Crystals that contain bromine: minimum direct gap, mean nearest-neighbour distance and density

r2SCAN calculations in VASP 6.6.1 supplied the minimum direct gap, mean nearest-neighbour distance and density of the 10 crystals that contain bromine in the following table.

```
crystal        structure  minimum direct gap (eV)  mean nearest-neighbour distance (Å)  density (g/cm³)
LiBr         zinc blende                      5.7                                2.525             2.91
KBrO3             P2_1/m                      4.8                                1.889             3.04
Li2SnBr4Cl2       I4/mmm                      2.0                                2.748             3.29
BBr3              P6_3/m                      0.9                                2.366             3.54
Ag2SnBr4Cl2       I4/mmm                      1.6                                2.711             4.93
CsRbSn2Br6        P4/mmm                      0.7                                3.145             3.92
SnBr2             rutile                      2.1                                2.974             4.22
Cs2ZnPbBr6        P4/mmm                      2.4                                2.931             4.66
BaBr2               Pnma                      4.8                                3.290             4.77
K4Br2O            I4/mmm                      1.4                                2.781             2.52
```

Whether the mean nearest-neighbour distance is high or low tells little about the minimum direct gap of these crystals.